Calculations with r2SCAN in VASP gave the net spin moment per atom and density of 12 crystals that contain cobalt shown in the table. The mean atomic mass listed for each crystal follows directly from its formula.

| crystal | structure | mean atomic mass (u) | net moment per atom (μB) | density (g/cm³) |
|---|---|---|---|---|
| MgCo3O4 | Amm2 | 33.1 | 1.12 | 4.5 |
| CoF2 | P4_2/mnm | 32.3 | 0.00 | 4.7 |
| Zn3CoF8 | C2/m | 33.9 | 0.25 | 4.9 |
| MgCoO2 | R-3m | 28.8 | 0.75 | 5.1 |
| TiCoCu2Se4 | I-42m | 68.7 | 0.38 | 5.3 |
| CoCu2 | fluorite | 62.0 | 0.70 | 7.3 |
| FeCoNi2B2 | Fmm2 | 42.3 | 0.69 | 8.0 |
| CoNiB | Fmmm | 42.8 | 0.49 | 8.3 |
| Al7Co3Ni2Pt2 | P2/m | 62.4 | 0.25 | 8.3 |
| CoRh | P-3m1 | 80.9 | 1.10 | 10.7 |
| MnCo2Pb | Heusler | 95.0 | 1.39 | 11.2 |
| CoNi2Ir3Si3 | P3m1 | 93.0 | 0.25 | 11.3 |

The data show a general tendency for mean atomic mass to increase as density increases. CoNiB and TiCoCu2Se4 do not follow this tendency. The density of CoNiB is higher (8.3 g/cm³ vs. 5.3 g/cm³), yet its mean atomic mass is lower than that of TiCoCu2Se4 (42.8 u vs. 68.7 u).

Although TiCoCu2Se4 has heavier atoms, its volume per atom of 21.620 Å³, compared with 8.588 Å³ for CoNiB, makes it the less dense of the two. Likewise, MgCoO2 (density 5.1 g/cm³, mean atomic mass 28.8 u) and MgCo3O4 (density 4.5 g/cm³, mean atomic mass 33.1 u) do not follow the tendency: MgCoO2 has the higher density, but its mean atomic mass is lower. MgCo3O4 is less dense than MgCoO2 even though its atoms are heavier. The reason is that they take up more room: 12.285 Å³ per atom against 9.352 Å³. Density ranges from 4.5 g/cm³ for MgCo3O4 to 11.3 g/cm³ for CoNi2Ir3Si3.

Some of these crystals exist only on paper. Calculations of this kind cannot show which of them can be made.